Here are the minimum optical phonon frequency and mean nearest-neighbour distance I calculated for 14 crystals that contain tantalum, using SevenNet-0 as implemented in SevenNet 0.13.0.

| crystal | structure | min. optical phonon at Γ (cm⁻¹) | mean nearest-neighbour distance (Å) |
|---|---|---|---|
| TaAlS4 | Cmmm | −65.00 | 2.381 |
| Sr3Hf2TaO9 | P-3m1 | −53.85 | 2.213 |
| HfTiTaN3 | Imm2 | −49.17 | 2.192 |
| NaTa2AgO6 | Amm2 | −35.83 | 2.151 |
| TaPO4 | Cmmm | 15.39 | 1.788 |
| Ta2Nb3C2N3 | Amm2 | 43.10 | 2.250 |
| Ta2VRu3Si3 | Amm2 | 67.66 | 2.499 |
| TiTaRu2 | Heusler | 69.03 | 2.713 |
| TaMoC2 | P-3m1 | 72.58 | 2.243 |
| TaCuW2 | P4mm | 77.74 | 2.681 |
| ScTa2AlO8 | Imm2 | 103.43 | 1.967 |
| ScTaO4 | Pc | 105.69 | 2.004 |
| TaInSi2O8 | I-4m2 | 123.32 | 1.722 |
| TaNbN2 | P-6m2 | 131.73 | 2.233 |

Of all the crystals in the table, TaNbN2 has the highest minimum optical phonon frequency, at 131.73 cm⁻¹, while TaAlS4 has the lowest, at −65.00 cm⁻¹. As far as this table goes, the mean nearest-neighbour distance shows no clear dependence on the minimum optical phonon frequency.

The phonon frequencies below follow the usual convention, so a negative value stands for an imaginary frequency. Any such value tells us the structure is not stable as it stands.